Crystals of space group R-3m and their mean nearest-neighbour distance, effective electron mass and band gap

Listed here are 11 crystals of space group R-3m together with their mean nearest-neighbour distance, effective electron mass and band gap, each value having been calculated at the PBEsol level in VASP.

| crystal | mean nearest-neighbour distance (Å) | electron mass (mₑ) | band gap (eV) |
|---|---|---|---|
| ScAuF4 | 2.15 | 0.646 | 0.4 |
| NaNbN2 | 2.20 | 0.601 | 1.0 |
| NaLi3Nb4N8 | 2.14 | 0.546 | 0.9 |
| Li3AgSe2 | 2.52 | 0.434 | 1.4 |
| Na2Li2SO | 2.36 | 0.383 | 1.8 |
| RbBiO2 | 2.55 | 0.326 | 0.8 |
| ScGa2InN4 | 2.18 | 0.303 | 1.3 |
| Mg5Hg2O7 | 2.16 | 0.248 | 1.0 |
| MgCdSe2 | 2.76 | 0.227 | 0.5 |
| Cs2Cd2Br3F3 | 2.68 | 0.219 | 0.7 |
| KNa4LiSb2 | 3.02 | 0.082 | 0.3 |

Among the crystals in the table, ScAuF4 has the largest effective electron mass, at 0.646 mₑ, while KNa4LiSb2 has the smallest, at 0.082 mₑ. As a rule, those crystals whose effective electron mass is larger have a mean nearest-neighbour distance that is smaller.

Not every crystal fits. Li3AgSe2 has a larger effective electron mass than Mg5Hg2O7 (0.434 mₑ against 0.248 mₑ), but a larger mean nearest-neighbour distance (2.52 Å against 2.16 Å). Averaged over the 3 crystals that contain nitrogen, the effective electron mass is 0.483 mₑ. For the remaining crystals the average is 0.321 mₑ.